Computed formation energy, bulk modulus and minimum optical phonon frequency for crystals of space group P-6m2

The table lists the formation energy, bulk modulus and minimum optical phonon frequency of 12 crystals of space group P-6m2, calculated with PET-OMAD-S in UPET 0.3.1. The mean atomic mass is not a calculated result but follows from the chemical formula.

```
crystal    mean atomic mass (u)  formation energy (eV/atom)  bulk modulus (GPa)  min. optical phonon at Γ (cm⁻¹)
Hf2Ta2CN3                 96.61                      -1.311              282.08                            82.87
NbW2CN2                   83.44                      -0.698              347.43                           137.57
BaNaAs                    78.41                      -0.718               30.38                            21.65
ZrHfN2                    74.43                      -1.927              235.92                           151.46
HfNbC2                    73.85                      -0.219              233.06                           122.84
TaNb2CN2                  67.80                      -1.032              290.23                           122.43
ScTi6Ta                   64.14                       0.059              109.75                            70.33
TaNb3C4                   63.46                      -0.432              233.63                           124.89
ZrTiC2                    40.78                      -0.772              218.95                           249.07
Mg2BrCl3                  39.14                      -1.627               35.85                            47.26
CaMg14Ta                  35.08                       0.117               39.09                            69.27
Sc7GaN8                   31.03                      -1.741              165.27                           100.06
```

The minimum optical phonon frequency is usually higher where the bulk modulus is higher. Compared with ZrTiC2, TaNb2CN2 has a higher bulk modulus (290.23 GPa versus 218.95 GPa) and yet a lower minimum optical phonon frequency (122.43 cm⁻¹ versus 249.07 cm⁻¹). The mean bulk modulus is 267.56 GPa among the 6 crystals that contain carbon and 102.71 GPa among the rest. BaNaAs sits at the bottom of the bulk modulus range with 30.38 GPa, and NbW2CN2 at the top with 347.43 GPa.

The calculations say nothing about whether every one of these crystals can be made. Some are purely hypothetical.